# Density and lattice parameter a across crystals with the half-Heusler structure, as calculated

The density and lattice parameter a shown for these 9 crystals with the half-Heusler structure are calculated values, obtained with r2SCAN+rVV10 in VASP 6.6.1.

| crystal | density (g/cm³) | a (Å) |
|---|---|---|
| LaPdSn | 7.576 | 6.83 |
| YPdSn | 7.276 | 6.59 |
| ScPdSn | 6.985 | 6.36 |
| InCuSn | 7.798 | 6.33 |
| LiHgAs | 7.537 | 6.29 |
| LiMgAs | 3.034 | 6.15 |
| NbFeSb | 8.699 | 5.91 |
| LiZnAs | 4.798 | 5.89 |
| RuWSi | 10.712 | 5.79 |

No other crystal in the table reaches the density of RuWSi, 10.712 g/cm³, and none falls below that of LiMgAs, 3.034 g/cm³. No clear link between lattice parameter a and density emerges from these rows. The lattice parameter a of NbFeSb is 5.91 Å, almost that of LiZnAs, 5.89 Å. Their densities, 8.699 g/cm³ and 4.798 g/cm³, are clearly apart. Among the 3 crystals that contain lithium, the mean density is 5.123 g/cm³, compared with 8.174 g/cm³ among the others.